The values in the following table are the mean nearest-neighbour distance, density of states near the Fermi level and surface energy of 14 films that contain nitrogen. I obtained them from PBE calculations carried out in CP2K.

| crystal | crystal structure | film | mean nearest-neighbour distance (Å) | DOS within 0.2 eV of the Fermi level (states/eV per atom) | surface energy (J/m²) |
|---|---|---|---|---|---|
| TaN(11-20) | WC type | 10.2 Å | 2.1640 | 0.426 | 3.2 |
| TaWN2(010) | Pmc2_1 | 11.7 Å | 2.1583 | 0.364 | 2.5 |
| ZrTiNb2N4(010) | C2/m | 7.8 Å | 2.0780 | 0.559 | 2.5 |
| Mo2N(10-11) | R-3m | 9.8 Å | 2.1119 | 0.669 | 2.3 |
| NbN(10-10) | NiAs type | 5.1 Å | 2.1371 | 0.783 | 2.2 |
| TiWN2(10-10) | P-3m1 | 7.3 Å | 2.0833 | 0.523 | 2.1 |
| HfN(001) | rock salt | 4.5 Å | 2.2047 | 0.493 | 1.6 |
| HfNbCN(110) | P4/mmm | 11.2 Å | 2.1905 | 0.413 | 1.5 |
| VN(110) | zinc blende | 4.6 Å | 1.8592 | 0.842 | 1.5 |
| InN(110) | rock salt | 9.8 Å | 2.2786 | 0.157 | 1.4 |
| TiN(001) | rock salt | 8.3 Å | 2.0458 | 0.526 | 1.3 |
| HfTiN2(110) | P4/mmm | 10.9 Å | 2.1513 | 0.403 | 1.3 |
| ZrTiN2(110) | P4/mmm | 11.1 Å | 2.1697 | 0.422 | 1.2 |
| Ca2N(11-20) | R-3m | 3.6 Å | 2.2173 | 0.301 | 0.6 |

Where one crystal has a larger mean nearest-neighbour distance than another, its density of states near the Fermi level is usually lower. The tendency does not hold for HfN(001) and TaWN2(010): with 2.2047 Å the mean nearest-neighbour distance of HfN(001) is larger than the 2.1583 Å of TaWN2(010), while the density of states near the Fermi level of HfN(001), 0.493 states/eV per atom, is higher than that of TaWN2(010), 0.364 states/eV per atom. With mean nearest-neighbour distances of 2.1371 Å and 2.1513 Å, NbN(10-10) and HfTiN2(110) are almost alike in this respect. Their densities of states near the Fermi level, 0.783 states/eV per atom and 0.403 states/eV per atom, are not.